### Crystals that contain indium compared by elastic constant C44, elastic constant C12 and density

Given: the elastic constant C44, elastic constant C12 and density of 6 crystals that contain indium, as calculated with WC in GPAW.

```json
[
  {"crystal": "ZnIn", "structure": "CsCl type", "C44 (GPa)": 3, "C12 (GPa)": 56.14, "density (g/cm³)": 7.38},
  {"crystal": "InAs", "structure": "wurtzite", "C44 (GPa)": 21, "C12 (GPa)": 43.13, "density (g/cm³)": 5.61},
  {"crystal": "InP", "structure": "wurtzite", "C44 (GPa)": 26, "C12 (GPa)": 50.08, "density (g/cm³)": 4.79},
  {"crystal": "InAlSb2", "structure": "P-4m2", "C44 (GPa)": 32, "C12 (GPa)": 23.16, "density (g/cm³)": 5.08},
  {"crystal": "InAs", "structure": "zinc blende", "C44 (GPa)": 35, "C12 (GPa)": 45.60, "density (g/cm³)": 5.60},
  {"crystal": "AlInAs2", "structure": "P-4m2", "C44 (GPa)": 42, "C12 (GPa)": 29.71, "density (g/cm³)": 4.78}
]
```

- Of these, ZnIn has the highest density (7.38 g/cm³) and AlInAs2 the lowest density (4.78 g/cm³).
- As a tendency, the density is lower where the elastic constant C44 is higher.
- Compare InAs (zinc blende) and InP: InAs (zinc blende) has the higher elastic constant C44 (35 GPa, 26 GPa), but the higher density (5.60 g/cm³, 4.79 g/cm³).